### The minimum direct gap and volume per atom of crystals of space group P4/mmm that contain oxygen

Here we summarize HSE06 calculations in the unnamed code of the minimum direct gap and volume per atom for 10 crystals of space group P4/mmm that contain oxygen. The mean atomic mass is not a result of the calculations. It follows directly from the formula.

```json
[
  {"crystal": "Sr6SiGeO2", "minimum direct gap (eV)": 0.3, "volume per atom (Å³)": 25.592, "mean atomic mass (u)": 65.84},
  {"crystal": "Ca6SiGeO2", "minimum direct gap (eV)": 0.5, "volume per atom (Å³)": 20.892, "mean atomic mass (u)": 37.32},
  {"crystal": "Ba3ZnN2O", "minimum direct gap (eV)": 1.3, "volume per atom (Å³)": 22.052, "mean atomic mass (u)": 74.48},
  {"crystal": "InSb2BrO4", "minimum direct gap (eV)": 2.6, "volume per atom (Å³)": 15.708, "mean atomic mass (u)": 62.78},
  {"crystal": "SrMgO2", "minimum direct gap (eV)": 3.5, "volume per atom (Å³)": 13.866, "mean atomic mass (u)": 35.98},
  {"crystal": "BaSrO2", "minimum direct gap (eV)": 3.6, "volume per atom (Å³)": 19.267, "mean atomic mass (u)": 64.24},
  {"crystal": "LuAl2BiO6", "minimum direct gap (eV)": 4.6, "volume per atom (Å³)": 10.141, "mean atomic mass (u)": 53.39},
  {"crystal": "LuYAl2O6", "minimum direct gap (eV)": 4.8, "volume per atom (Å³)": 9.844, "mean atomic mass (u)": 41.38},
  {"crystal": "LaLuAl2O6", "minimum direct gap (eV)": 4.9, "volume per atom (Å³)": 10.266, "mean atomic mass (u)": 46.38},
  {"crystal": "Ba2ZrHfO6", "minimum direct gap (eV)": 5.1, "volume per atom (Å³)": 14.643, "mean atomic mass (u)": 64.04}
]
```

Of all the crystals listed, Sr6SiGeO2 has the largest volume per atom (25.592 Å³) and LuYAl2O6 the smallest (9.844 Å³). Crystals with a larger volume per atom mostly have a smaller minimum direct gap, though the trend is not strict. Compare Ba2ZrHfO6 and LuAl2BiO6. The volume per atom is larger for Ba2ZrHfO6 (14.643 Å³ against 10.141 Å³), but the minimum direct gap of Ba2ZrHfO6 is larger (5.1 eV against 4.6 eV), contrary to the trend. Averaged over the 3 crystals that contain lutetium, the volume per atom is 10.084 Å³. For the rest of the table it is 18.860 Å³.